The following table gives maximum atomic spin moments for 7 crystals that contain sodium. The values were obtained from HSE06 calculations performed with VASP 6.6.1. The crystal structures had been relaxed beforehand with PBEsol. The mean atomic mass is not a calculated result but follows directly from the chemical formula.

\begin{tabular}{lrr}
\hline
crystal & mean atomic mass (u) & max. spin moment of an atom (μB) \\
\hline
KNaVF6 (F-43m) & 25.22 & 1.008 \\
NaVO2 (R-3m) & 26.48 & 1.843 \\
NaCrO2 (C2/m) & 26.75 & 2.875 \\
Cs2NaCoF6 (Fm-3m) & 46.17 & 3.279 \\
NaMnO2 (P-1) & 27.48 & 3.725 \\
NaFeF3 (Cmcm) & 27.17 & 3.745 \\
NaLiMn3Te4 (Cm) & 78.35 & 4.496 \\
\hline
\end{tabular}

A larger maximum atomic spin moment is, for the most part, accompanied by a higher mean atomic mass. The tendency does not hold for NaFeF3 and Cs2NaCoF6. Although NaFeF3 has a larger maximum atomic spin moment (3.745 μB, against 3.279 μB for Cs2NaCoF6), its mean atomic mass of 27.17 u is lower than the 46.17 u of Cs2NaCoF6. Among the crystals listed, NaLiMn3Te4 has the largest maximum atomic spin moment (4.496 μB) and KNaVF6 the smallest (1.008 μB).